## Table of band gap and effective electron mass, crystals that contain oxygen

This table holds calculated band gap and effective electron mass for 12 crystals that contain oxygen. The method was PBEsol+U, and the program was SIESTA 5.4.2. The input structures had been relaxed with r2SCAN first. The column of mean atomic mass needs no calculation. The formula fixes it.

| crystal | band gap (eV) | mean atomic mass (u) | electron mass (mₑ) |
|---|---|---|---|
| TiO2 (C2/m) | 3.126 | 26.62 | 2.551 |
| MgTiO3 (R3c) | 3.836 | 24.03 | 1.868 |
| TiSiO4 (P2) | 3.840 | 23.32 | 1.797 |
| TiO2 (P3_221) | 3.841 | 26.62 | 1.408 |
| CaMoO4 (I4_1/amd) | 3.689 | 33.34 | 1.125 |
| TiSiGe2O8 (Pmmn) | 1.992 | 29.10 | 0.801 |
| Ca3HfTiO7 (I4mm) | 2.212 | 38.22 | 0.736 |
| GeCO4 (F-43m) | 3.349 | 24.77 | 0.624 |
| AlInCu2O4 (P2/m) | 1.256 | 41.61 | 0.481 |
| Ba3Zr2HfO9 (Cmmm) | 3.136 | 61.13 | 0.473 |
| CoRh2O4 (spinel) | 0.728 | 46.96 | 0.462 |
| Mg2ZrTiO6 (P4/mmm) | 0.524 | 28.37 | 0.272 |

Top of the range in band gap: TiO2 (P3_221), 3.841 eV. Bottom: Mg2ZrTiO6, 0.524 eV. A larger effective electron mass usually goes with a larger band gap in this table. The trend fails for TiO2 (C2/m) against TiO2 (P3_221). Effective electron mass: 2.551 mₑ and 1.408 mₑ. Band gap: 3.126 eV and 3.841 eV. The band gap of TiO2 (C2/m) is smaller despite the larger effective electron mass. The effective electron mass hardly separates AlInCu2O4 (0.481 mₑ) from Ba3Zr2HfO9 (0.473 mₑ). The band gap does, at 1.256 eV and 3.136 eV.